## Shear modulus and lattice parameter a across crystals of the Cu3Au type

We look at 11 crystals of the Cu3Au type. Their shear modulus and lattice parameter a were calculated with PET-MAD-S 1.6. The code was UPET.

```
crystal,shear modulus (GPa),a (Å)
AlPt3,91,3.90
Cu3Pt,73,3.69
GaPt3,68,3.91
InPt3,64,4.02
AuPd3,38,3.97
Al3Ag,36,4.01
YIn3,27,4.61
AgAu3,23,4.14
Ag3Sb,22,4.26
NaIn3,14,4.65
ZrIn3,12,4.47
```

Sort the crystals by lattice parameter a. The shear modulus then mostly falls along the list. So a larger lattice parameter a tends to go with a lower shear modulus. The tendency does not hold for YIn3 and Ag3Sb. The lattice parameter a is 4.61 Å for YIn3 and 4.26 Å for Ag3Sb. The shear modulus is 27 GPa for YIn3 and 22 GPa for Ag3Sb, so higher for YIn3.